Calculations with PET-OMAD-S, performed in UPET 0.3.1, provide the Poisson's ratio, bulk modulus and longitudinal speed of sound of the 8 crystals of space group Cmmm tabulated below. The mean atomic mass is obtained from the formula of each compound and is therefore not an outcome of the calculations.

| crystal | Poisson's ratio | bulk modulus (GPa) | mean atomic mass (u) | longitudinal speed of sound (km/s) |
|---|---|---|---|---|
| SnSeO4 | 0.3646 | 173 | 43.61 | 6.3 |
| NbSi | 0.3276 | 171 | 60.50 | 6.3 |
| AuRh3 | 0.2959 | 241 | 126.43 | 5.2 |
| Sc3InN4 | 0.2347 | 197 | 38.21 | 8.1 |
| Ti2NbRu3 | 0.3269 | 218 | 81.97 | 6.0 |
| Ta3Nb | 0.4341 | 168 | 158.94 | 3.7 |
| CrW2O9 | 0.2414 | 174 | 46.97 | 7.6 |
| NbMo3 | 0.3446 | 231 | 95.19 | 5.8 |

The mean atomic mass and the longitudinal speed of sound show a broad tendency to run in opposite directions. Crystals with a higher mean atomic mass mostly have a lower longitudinal speed of sound. The trend does not hold for all pairs. The mean atomic mass of CrW2O9 is higher than that of SnSeO4 (46.97 u against 43.61 u), but its longitudinal speed of sound is higher (7.6 km/s against 6.3 km/s).